### Table of Young's modulus, Poisson's ratio and density for crystals that contain lanthanum

All values in the table come from LDA calculations in the unnamed code, and they cover the Young's modulus, Poisson's ratio and density of 8 crystals that contain lanthanum.

```
crystal    structure  Young's modulus (GPa)  Poisson's ratio  density (g/cm³)
LaYI2O2         Imma                     59           0.2225              6.0
LaH2        fluorite                     84           0.2990              5.5
LaCo2Ge         R-3m                    112           0.3348              8.1
LaScNb2O8         C2                    156           0.3443              5.8
BaLaZr2O6      Fm-3m                    158           0.3552              6.6
LaNbGe2O8      I-4m2                    176           0.3442              5.7
LaNbSi2O8      I-4m2                    191           0.3412              5.0
BaLaTi2O6      Fm-3m                    286           0.2701              6.5
```

Looking at density, LaCo2Ge comes out highest at 8.1 g/cm³ and LaNbSi2O8 lowest at 5.0 g/cm³. The Young's modulus and the density don't seem to be related in any clear way here. Averaged over the 3 crystals that contain niobium, the density comes to 5.5 g/cm³. For the rest it is 6.5 g/cm³. Densities from LDA tend to be slightly too high, because the volumes it gives are usually slightly smaller than measured. One caveat: calculations like these can't show that every crystal here can be made, and some exist only on paper.